Below are c-axis phonon-limited resistivity at 300 K, basal-plane product of resistivity and mean free path, maximum zone-centre phonon frequency without LO shift and Poisson's ratio for 18 crystals of space group P4mm. Every value comes from PBEsol calculations done in the unnamed plane-wave code.

| crystal | c-axis phonon-limited resistivity at 300 K (μΩ cm) | basal-plane product of resistivity and mean free path (×10⁻¹⁶ Ω m²) | max. phonon at Γ, no LO shift (cm⁻¹) | Poisson's ratio |
|---|---|---|---|---|
| Al3NiCuPt | 17.4 | 9.364 | 367 | 0.350 |
| Ni2Pd2SiGe | 11.3 | 24.793 | 416 | 0.344 |
| ZrTaV2Ge2 | 44.8 | 13.893 | 327 | 0.339 |
| NiRuSi2 | 43.1 | 21.331 | 411 | 0.322 |
| NbPtIrRu | 43.4 | 7.299 | 230 | 0.317 |
| TaCuW2 | 16.0 | 16.920 | 206 | 0.316 |
| TiCuRuW | 41.3 | 12.805 | 270 | 0.314 |
| TaW2Mo | 3.9 | 8.633 | 248 | 0.303 |
| Al3PtRhRu | 7.5 | 16.894 | 403 | 0.297 |
| TaAlCoPt | 14.1 | 11.194 | 354 | 0.293 |
| TaAlCoIr | 12.2 | 8.977 | 352 | 0.293 |
| TiAlNiRu | 44.5 | 12.070 | 411 | 0.290 |
| Al3NiCuRu | 15.4 | 9.715 | 365 | 0.284 |
| TiWGe2 | 47.6 | 9.170 | 333 | 0.270 |
| TaAl3Ru2 | 93.5 | 18.186 | 423 | 0.262 |
| Al3CoNiRu | 10.9 | 12.889 | 393 | 0.256 |
| NbWSi3Ge | 47.4 | 17.217 | 407 | 0.182 |
| Mo2Si3Ge | 13.2 | 61.647 | 425 | 0.169 |

On the whole, basal-plane product of resistivity and mean free path and maximum zone-centre phonon frequency without LO shift rise together. Where the basal-plane product of resistivity and mean free path is larger, the maximum zone-centre phonon frequency without LO shift is mostly higher too. An exception is TaCuW2 against Al3NiCuPt. Its basal-plane product of resistivity and mean free path is larger (16.920 ×10⁻¹⁶ Ω m² against 9.364 ×10⁻¹⁶ Ω m²), yet its maximum zone-centre phonon frequency without LO shift is lower (206 cm⁻¹ against 367 cm⁻¹). One more exception: ZrTaV2Ge2 has a larger basal-plane product of resistivity and mean free path than Al3NiCuRu (13.893 ×10⁻¹⁶ Ω m² against 9.715 ×10⁻¹⁶ Ω m²), and yet its maximum zone-centre phonon frequency without LO shift of 327 cm⁻¹ is lower than Al3NiCuRu's 365 cm⁻¹. Similar basal-plane product of resistivity and mean free path does not mean similar maximum zone-centre phonon frequency without LO shift here. TiCuRuW (12.805 ×10⁻¹⁶ Ω m²) and Al3CoNiRu (12.889 ×10⁻¹⁶ Ω m²) reach 270 cm⁻¹ and 393 cm⁻¹ respectively.